Calculated volume per atom, maximum atomic spin moment and formation energy of crystals of space group R-3m

Listed are 8 crystals of space group R-3m together with their volume per atom, maximum atomic spin moment and formation energy. The numbers come from calculations with PBE, run in VASP 6.6.1. No calculation is behind the mean atomic mass. It is fixed by the composition given in the formula.

| crystal | volume per atom (Å³) | mean atomic mass (u) | max. spin moment of an atom (μB) | formation energy (eV/atom) |
|---|---|---|---|---|
| Lu2Mn3Co4 | 13.96 | 83.4 | 1.5 | -0.065 |
| Ta2Fe7Mo4 | 13.29 | 87.4 | 1.5 | -0.108 |
| Mn4Cr8SiGe3 | 12.70 | 55.1 | 2.8 | -0.032 |
| AlInFe2Co4 | 12.46 | 61.2 | 2.8 | -0.138 |
| LaV12B6 | 12.35 | 42.9 | 0.0 | -0.246 |
| V6CoNi6 | 11.98 | 55.1 | 0.9 | -0.133 |
| FeCo2Ni | 11.10 | 58.1 | 2.4 | 0.036 |
| YCo12B6 | 9.89 | 45.3 | 0.9 | -0.352 |

By and large, the mean atomic mass and the volume per atom rise together here: where the mean atomic mass is higher, the volume per atom is usually larger too. A case that breaks the pattern is FeCo2Ni. Its mean atomic mass of 58.1 u is higher than the 42.9 u of LaV12B6, and yet its volume per atom, at 11.10 Å³, is smaller than the 12.35 Å³ of LaV12B6. The volume per atom spans a range from 9.89 Å³ for YCo12B6 up to 13.96 Å³ for Lu2Mn3Co4, which mark the smallest and largest values in the set.